Using the unnamed code at the PBEsol level, we obtain the maximum gap near the Fermi level, change in volume per atom and distance to the site's neighbours of 16 point defects in crystals that contain oxygen, listed in the table.

```
crystal,crystal structure,defect,max. gap near the Fermi level (eV),change in volume (%),mean distance to neighbours (Å)
GeO2,P4_12_12,"Fe-doped, cell of 24 atoms",0.94,0.89,1.77
MgO2,Pa-3,"Pb-doped, cell of 48 atoms",2.55,3.98,2.43
La2O3,Ia-3,"Y-doped, cell of 40 atoms",3.34,-1.19,2.31
Ba2ZrSnO6,Fm-3m,"Sb-doped, cell of 40 atoms",2.16,1.08,2.11
SnSiO4,I-4,"Ag-doped, cell of 30 atoms",1.84,-2.63,1.95
RbCOF3,P2_1/c,12.5% Ca,5.85,4.69,3.03
BaTiO3,Amm2,"In-doped, cell of 40 atoms",2.48,2.31,2.14
ZnO,wurtzite,6.25% Al,0.76,-0.10,1.80
HfO2,P2_1/c,25% Cd,3.92,4.11,2.28
TiO2,I4_1/amd,5% H,2.26,-0.07,2.04
TaSbO5,Pm,"N-doped, cell of 28 atoms",1.09,0.31,2.03
Zn2PHO5,P-1,"Al-doped, cell of 36 atoms",3.37,1.42,1.88
MgH2SeO5,C2/c,"In-doped, cell of 36 atoms",2.94,4.12,2.22
Mg3ZnO4,Cmmm,"Bi-doped, cell of 48 atoms",2.46,5.21,2.31
Ba3SrTa2O9,P6_3/m,"F-doped, cell of 30 atoms",3.69,-0.49,2.40
SrTiO3,I4/mcm,"Lu-doped, cell of 40 atoms",2.31,-1.12,2.65
```

RbCOF3 with 12.5% Ca has the largest distance to the site's neighbours in the table (3.03 Å), and Fe-doped GeO2 has the smallest distance to the site's neighbours (1.77 Å). The maximum gap near the Fermi level and the distance to the site's neighbours tend to move together: where the maximum gap near the Fermi level is larger, the distance to the site's neighbours is usually larger too. A case that does not fit is the comparison of Al-doped Zn2PHO5 (maximum gap near the Fermi level 3.37 eV, distance to the site's neighbours 1.88 Å) with Lu-doped SrTiO3 (maximum gap near the Fermi level 2.31 eV, distance to the site's neighbours 2.65 Å), where the larger maximum gap near the Fermi level is accompanied by a smaller distance to the site's neighbours.